### Computed band gaps for crystals of space group R3m that contain sulfur

The table lists the band gaps of 6 crystals of space group R3m that contain sulfur, calculated with r2SCAN+rVV10 in VASP 6.6.1. The geometries were not optimised in these runs but taken from relaxations performed with PBE. The values of mean atomic mass derive from the composition, not from the calculations.

```
crystal    band gap (eV)  mean atomic mass (u)
Sc4CdAs4S           1.66                  62.4
Y4CdAs4S            1.39                  80.0
ZnHgS2              0.50                  82.5
In4CdAs4S           0.00                  90.3
ZnHgTeS             0.00                 106.4
SnPbSeS             0.22                 109.2
```

In general, the band gap is smaller where the mean atomic mass is higher, although the trend is not strict. The tendency does not hold for SnPbSeS and In4CdAs4S. Although SnPbSeS has a higher mean atomic mass (109.2 u, against 90.3 u for In4CdAs4S), its band gap of 0.22 eV is larger than the 0.00 eV of In4CdAs4S.